## Point defects in crystals that contain tellurium: change in volume per atom, distance to the site's neighbours and gap between filled and empty levels

The table collects HSE06 results from the unnamed code for the change in volume per atom, distance to the site's neighbours and gap between filled and empty levels of 8 point defects in crystals that contain tellurium.

\begin{tabular}{lrrrrr}
\hline
crystal & crystal structure & defect & change in volume (\%) & mean distance to neighbours (Å) & gap between filled and empty levels (eV) \\
\hline
MgTe & R3m & Se-doped, cell of 42 atoms & -1.17 & 2.6221 & 3.253 \\
BeTe & zinc blende & 6.25\% S & -2.54 & 2.1792 & 2.616 \\
ZnTe & zinc blende & 3.7\% Cd & 0.82 & 2.7941 & 2.113 \\
SrGa2Te4 & Cccm & Ba-doped, cell of 28 atoms & 1.71 & 3.5841 & 1.214 \\
GeTe & R3m & Cd-doped, cell of 32 atoms & 0.50 & 3.0793 & 0.544 \\
Ga4SnSb2Te & I-42m & I-doped, cell of 32 atoms & 2.21 & 2.9873 & 0.000 \\
In4CuAg3Te8 & P-4 & Bi-doped, cell of 32 atoms & 0.27 & 2.8319 & 0.000 \\
In2GeTe & I-42d & Sb-doped, cell of 32 atoms & 2.30 & 2.8344 & 0.000 \\
\hline
\end{tabular}

Crystals with a larger gap between filled and empty levels tend to have a smaller change in volume per atom, although the trend is not strict. The tendency does not hold for Ba-doped SrGa2Te4 and Bi-doped In4CuAg3Te8. With a gap between filled and empty levels of 1.214 eV, Ba-doped SrGa2Te4 exceeds Bi-doped In4CuAg3Te8 (0.000 eV) in this respect, but its change in volume per atom of 1.71 % is larger than that of Bi-doped In4CuAg3Te8, which is 0.27 %.